Crystals that contain nitrogen: density and mean nearest-neighbour distance

The table lists density and mean nearest-neighbour distance for 9 crystals that contain nitrogen. All values are calculated with PBEsol in Quantum ESPRESSO.

```
crystal     structure  density (g/cm³)  mean nearest-neighbour distance (Å)
LiFeNO4          Pnma            3.691                                 1.55
Hf3Si3N8           C2            7.489                                 1.80
GaIn3N4            Pc            6.826                                 2.05
CrAlMo4N6          R3            8.143                                 2.06
Ti3CrN4         Pm-3m            5.740                                 2.09
YGa3N4           Pmmm            6.797                                 2.14
AlInSbN          P3m1            5.405                                 2.16
ZrTi2W3N6        P3m1           11.277                                 2.16
Sc3Ga2InN6         Cm            6.019                                 2.16
```

Here, knowing density says little about mean nearest-neighbour distance. ZrTi2W3N6 tops the table in density with 11.277 g/cm³, and LiFeNO4 comes last with 3.691 g/cm³.